Crystals with the cubic perovskite structure that contain hydrogen: calculated lattice parameter a, band gap and net spin moment per atom

The table below lists the lattice parameter a, band gap and net spin moment per atom of 6 crystals with the cubic perovskite structure that contain hydrogen, calculated at the PBEsol level with VASP.

```json
[
  {"crystal": "CsMnH3", "a (Å)": 4.11, "band gap (eV)": 1.3, "net moment per atom (μB)": 0.00},
  {"crystal": "RbMnH3", "a (Å)": 3.98, "band gap (eV)": 1.1, "net moment per atom (μB)": 0.00},
  {"crystal": "NaMnH3", "a (Å)": 3.69, "band gap (eV)": 0.3, "net moment per atom (μB)": 0.00},
  {"crystal": "KCrH3", "a (Å)": 3.85, "band gap (eV)": 0.0, "net moment per atom (μB)": 0.80},
  {"crystal": "CaFeH3", "a (Å)": 3.47, "band gap (eV)": 0.0, "net moment per atom (μB)": 0.21},
  {"crystal": "CsMoH3", "a (Å)": 4.10, "band gap (eV)": 0.0, "net moment per atom (μB)": 0.60}
]
```

A mean band gap of 0.9 eV is found for the 3 crystals that contain manganese, against 0.0 eV for the remaining crystals. Across the table, the band gap generally runs opposite to the net spin moment per atom: where the net spin moment per atom is larger, the band gap is usually smaller.